**Refractive index and band gap in a set of crystals of space group Cmc2_1**

The table below lists refractive index and band gap for 9 crystals of space group Cmc2_1, calculated with PBEsol in Quantum ESPRESSO.

| crystal | long-wavelength refractive index | band gap (eV) |
|---|---|---|
| SiSn2C3 | 3.0 | 2.24 |
| Cs2PbO3 | 2.0 | 1.60 |
| Al3P2N | 2.9 | 1.82 |
| NaSi2N3 | 2.1 | 4.23 |
| LiSi2N3 | 2.1 | 5.00 |
| CsRbS3 | 2.0 | 1.34 |
| Li2SiO3 | 1.6 | 5.20 |
| Li2AgI3 | 2.0 | 3.00 |
| Si2SnC3 | 2.9 | 2.38 |

Across these crystals, the band gap does not follow the refractive index in any obvious way.